### Data for crystals that contain manganese: net spin moments per atom

In the table below, 9 crystals that contain manganese are listed together with their net spin moments per atom, which were calculated with RPBE using VASP. Prior to these calculations, all structures were relaxed with PBE. Unlike the other columns, the mean atomic mass was not calculated but derived from the formula.

<table>
<tr><th>crystal</th><th>mean atomic mass (u)</th><th>net moment per atom (μB)</th></tr>
<tr><td>LaMnO3 (R-3c)</td><td>48.4</td><td>0.801</td></tr>
<tr><td>Mn6SiGe (P4/mmm)</td><td>53.8</td><td>1.322</td></tr>
<tr><td>Mn3SnN (R-3m)</td><td>59.5</td><td>0.000</td></tr>
<tr><td>Mn3SnP (R-3m)</td><td>62.9</td><td>0.000</td></tr>
<tr><td>MnPdAs (P-62m)</td><td>78.8</td><td>1.294</td></tr>
<tr><td>Mn3Fe2CoPt2 (C2/m)</td><td>90.7</td><td>2.269</td></tr>
<tr><td>MnFeTe2 (P-3m1)</td><td>91.5</td><td>1.250</td></tr>
<tr><td>Mn2In3Rh2Sb (Pm)</td><td>97.7</td><td>0.000</td></tr>
<tr><td>Mn2Rh2Pb3Sb (Pm)</td><td>132.4</td><td>0.000</td></tr>
</table>

No consistent connection is found between the net spin moment per atom and the mean atomic mass of the crystals listed.